### Formation energy and density of crystals that contain chlorine

These are calculated values, not measured ones: formation energy and density for 9 crystals that contain chlorine, computed with PET-OMAD-S using UPET.

```
crystal	formation energy (eV/atom)	density (g/cm³)
CdSnSbCl (Pmmn)	-0.2998	6.2
Cd4P6ICl (C2)	-0.3164	4.9
Ag3BrCl2 (I4/mmm)	-0.3981	6.2
Ga4Cl7 (R-3m)	-0.9314	3.1
Li2AuCl3 (P-3m1)	-1.1235	5.0
Rb3Sb2Cl9 (P321)	-1.4171	3.0
Cs2WCl6 (Fm-3m)	-1.4299	4.2
KCl (zinc blende)	-1.8723	1.5
Cs3LuBr3Cl3 (R3m)	-1.9232	3.7
```

There is a tendency for the density to be higher where the formation energy is higher. Ga4Cl7 has a higher formation energy than Cs2WCl6 (−0.9314 eV/atom vs. −1.4299 eV/atom), yet the density of Ga4Cl7 is lower: 3.1 g/cm³ vs. 4.2 g/cm³. Rb3Sb2Cl9 and Cs3LuBr3Cl3 are another exception: Rb3Sb2Cl9 has the higher formation energy (−1.4171 eV/atom against −1.9232 eV/atom), yet its density is lower, at 3.0 g/cm³ compared with 3.7 g/cm³ for Cs3LuBr3Cl3.